**Calculated mean nearest-neighbour distance and elastic constant C44 of crystals of the CsCl type that contain silver**

Calculations with PBEsol in Quantum ESPRESSO gave the mean nearest-neighbour distance and elastic constant C44 of 8 crystals of the CsCl type that contain silver. The table below shows the results.

```
crystal  mean nearest-neighbour distance (Å)  C44 (GPa)
AgHg                                   2.900      37.06
ScAg                                   2.928      48.65
CuAg                                   2.630      83.81
CoAg                                   2.609     123.81
LaAg                                   3.251      23.93
MgAg                                   2.842      56.09
LiAg                                   2.693      35.47
ZnAg                                   2.698      67.78
```

Among these crystals, the mean nearest-neighbour distance is largest for LaAg and smallest for CoAg. The values are 3.251 Å and 2.609 Å. Crystals with a higher elastic constant C44 mostly have a smaller mean nearest-neighbour distance. ScAg and LiAg are an exception. ScAg has the higher elastic constant C44 (48.65 GPa against 35.47 GPa). Yet its mean nearest-neighbour distance is larger, at 2.928 Å against 2.693 Å.